Summary: density and mean nearest-neighbour distance of crystals that contain aluminium

For 16 crystals that contain aluminium I computed the density and mean nearest-neighbour distance with PET-OMat-S in UPET 0.3.1. The table gives the results.

| crystal | density (g/cm³) | mean nearest-neighbour distance (Å) |
|---|---|---|
| AlPd7 (Fm-3m) | 10.629 | 2.7728 |
| Al3Pd5 (Pbam) | 8.689 | 2.5631 |
| HfTi3AlN3 (P-6m2) | 6.720 | 2.2216 |
| Al2Cu3 (C2/m) | 6.243 | 2.5520 |
| AlGaIn4N6 (P3m1) | 6.141 | 2.0525 |
| AlGaIn2N4 (P222_1) | 5.918 | 1.9967 |
| AlCuO2 (R-3m) | 4.988 | 1.8912 |
| Al7Pt (R-3m) | 4.922 | 2.7416 |
| Al2In4As5P (P1) | 4.737 | 2.5095 |
| ScAlGa2N4 (P-42m) | 4.548 | 1.9594 |
| Sc5Al2N7 (R-3m) | 4.196 | 2.1900 |
| Al9CdFeMo (P-6m2) | 4.165 | 2.6088 |
| Al4GaSb2As3 (R3m) | 4.111 | 2.5249 |
| GaAl3N4 (P3m1) | 3.933 | 1.9135 |
| TiAl (P-3m1) | 3.695 | 2.8002 |
| Al4Te2SeS (Pm) | 3.374 | 2.5022 |

Across these crystals, the density shows no clear dependence on the mean nearest-neighbour distance. Of all entries, AlPd7 shows the highest density, at 10.629 g/cm³, while the lowest density belongs to Al4Te2SeS, at 3.374 g/cm³.